**Crystals of space group P6/mmm: volume per atom, formation energy and density**

The table holds calculated volume per atom, formation energy and density of 8 crystals of space group P6/mmm. Method: PET-OMAD-S. Program: UPET 0.3.1. The mean atomic mass is not a calculated result. It follows from the formula.

```
crystal    volume per atom (Å³)  formation energy (eV/atom)  mean atomic mass (u)  density (g/cm³)
Si2Sn                      19.4                        0.32                  58.3            4.977
GaRu3Ge2                   16.3                       -0.01                  86.4            8.792
ZrBe5                      10.2                       -0.25                  22.7            3.682
BaSn5                      29.1                       -0.36                 121.8            6.956
LaLuIr6B4                  13.4                       -0.62                 125.9           15.596
HfNbB4                      9.4                       -0.93                  52.4            9.275
ZrNbB4                      9.5                       -0.95                  37.9            6.598
TiNbB4                      8.7                       -0.97                  30.7            5.837
```

The density is highest for LaLuIr6B4 (15.596 g/cm³) and lowest for ZrBe5 (3.682 g/cm³). A higher mean atomic mass mostly goes with a higher density. Compare Si2Sn and ZrNbB4. For Si2Sn, the mean atomic mass is 58.3 u, for ZrNbB4 it is 37.9 u. So the mean atomic mass of Si2Sn is higher. But the density of Si2Sn, 4.977 g/cm³, is lower than that of ZrNbB4, 6.598 g/cm³. Si2Sn is less dense than ZrNbB4 although its atoms are heavier. They take up more room (19.4 Å³ per atom against 9.5 Å³). That is the whole reason, since density is mean atomic mass over volume per atom. BaSn5 and HfNbB4 likewise do not follow the tendency. For BaSn5, the mean atomic mass is 121.8 u. For HfNbB4, it is 52.4 u. The density is 6.956 g/cm³ for BaSn5 and 9.275 g/cm³ for HfNbB4. So BaSn5 has the higher mean atomic mass, but its density is lower. The atoms of BaSn5 are heavier than those of HfNbB4. Yet BaSn5 is less dense. The reason is volume. The volume per atom is 29.1 Å³ for BaSn5 and 9.4 Å³ for HfNbB4. Density equals mean atomic mass divided by volume per atom.